The formation energy, mean nearest-neighbour distance and density of crystals that contain nitrogen

This section turns to 18 crystals that contain nitrogen, whose formation energy, mean nearest-neighbour distance and density were computed with PBEsol as implemented in Quantum ESPRESSO 7.5 and are listed in the table that follows. Whereas the other quantities were calculated, the mean atomic mass is obtained directly from the formula of each crystal. It should be kept in mind that such calculations do not establish whether every one of these crystals can be synthesised, and some are known only as hypothetical structures.

| crystal | formation energy (eV/atom) | mean nearest-neighbour distance (Å) | density (g/cm³) | mean atomic mass (u) |
|---|---|---|---|---|
| HfV2WN2 (P4mm) | −0.863 | 2.09 | 11.9 | 82.04 |
| Hf5TiMo2N4 (C2) | −1.143 | 2.10 | 11.7 | 99.02 |
| Hf2TiN3 (R32) | −1.559 | 2.21 | 11.2 | 74.48 |
| CrMo7N8 (P3m1) | −0.639 | 2.10 | 9.0 | 52.23 |
| HfTiVN3 (I4mm) | −1.665 | 2.05 | 8.9 | 53.22 |
| Nb5MoN6 (P-6m2) | −1.225 | 2.20 | 8.5 | 53.71 |
| Cd3N (P-6m2) | 0.499 | 2.52 | 8.4 | 87.81 |
| ZrTiNbN3 (P3m1) | −1.694 | 2.17 | 7.2 | 45.67 |
| Zr3Ti3C2N4 (Pmm2) | −1.588 | 2.17 | 6.3 | 41.44 |
| AlIn3N4 (P6_3mc) | −0.384 | 1.99 | 6.3 | 53.43 |
| ZrTi3N4 (Pm-3m) | −1.890 | 2.16 | 6.0 | 36.36 |
| RbReN2F2 (C2/c) | −1.127 | 1.98 | 5.6 | 56.28 |
| ScAl2In3N6 (Cm) | −0.734 | 1.98 | 5.4 | 43.95 |
| Sr4CoCuN4 (C2/m) | −0.584 | 2.07 | 5.0 | 52.90 |
| ScAl2Ga3N6 (P31m) | −1.077 | 1.93 | 4.7 | 32.68 |
| Sc3NO3 (R-3m) | −3.090 | 2.06 | 3.8 | 28.12 |
| Sc3Si6N11 (P4bm) | −1.363 | 1.78 | 3.4 | 22.87 |
| NaN3 (P4/mmm) | −0.093 | 1.56 | 2.0 | 16.25 |

Of all the crystals listed, Cd3N shows the largest mean nearest-neighbour distance (2.52 Å), while the smallest mean nearest-neighbour distance belongs to NaN3 (1.56 Å). In most cases, a crystal whose mean nearest-neighbour distance is larger than that of another also has the higher density of the two, though some pairs depart from this pattern. Cd3N runs against this tendency: its mean nearest-neighbour distance of 2.52 Å is larger than that of HfV2WN2 (2.09 Å), yet its density, 8.4 g/cm³, is lower than the 11.9 g/cm³ found for HfV2WN2. HfV2WN2 and Sc3NO3 have nearly the same mean nearest-neighbour distance, 2.09 Å and 2.06 Å, yet their values of density differ clearly, at 11.9 g/cm³ and 3.8 g/cm³.